**Lattice parameter a, density and formation energy of crystals of space group R-3m that contain nitrogen from calculation**

The following table gives lattice parameter a, density and formation energy for 7 crystals of space group R-3m that contain nitrogen. The values were obtained with optPBE-vdW, as implemented in VASP.

| crystal | a (Å) | density (g/cm³) | formation energy (eV/atom) |
|---|---|---|---|
| TiAlN2 | 2.9273 | 4.679 | −1.5177 |
| TiVN2 | 2.9721 | 5.705 | −1.4975 |
| TiMoN2 | 3.0175 | 7.164 | −1.0663 |
| TiNbN2 | 3.0615 | 6.809 | −1.5018 |
| CdCN2 | 3.6023 | 4.597 | −0.0126 |
| CdSiN2 | 3.6404 | 4.342 | 0.3590 |
| CdGeN2 | 3.7129 | 5.189 | 0.6717 |

In this set, TiAlN2 has the smallest lattice parameter a, 2.9273 Å, and CdGeN2 the largest, 3.7129 Å. In general, the formation energy is higher where the lattice parameter a is larger. The tendency fails for TiNbN2 and TiVN2. Although TiNbN2 has the larger lattice parameter a, 3.0615 Å against 2.9721 Å, its formation energy of −1.5018 eV/atom is lower than the −1.4975 eV/atom of TiVN2. Along CdCN2 3.6023 Å, CdSiN2 3.6404 Å, CdGeN2 3.7129 Å, where a single element moves down its group, the lattice parameter a grows at each step. Averaged over the 3 crystals that contain cadmium, the lattice parameter a is 3.6519 Å, compared with 2.9946 Å for the rest.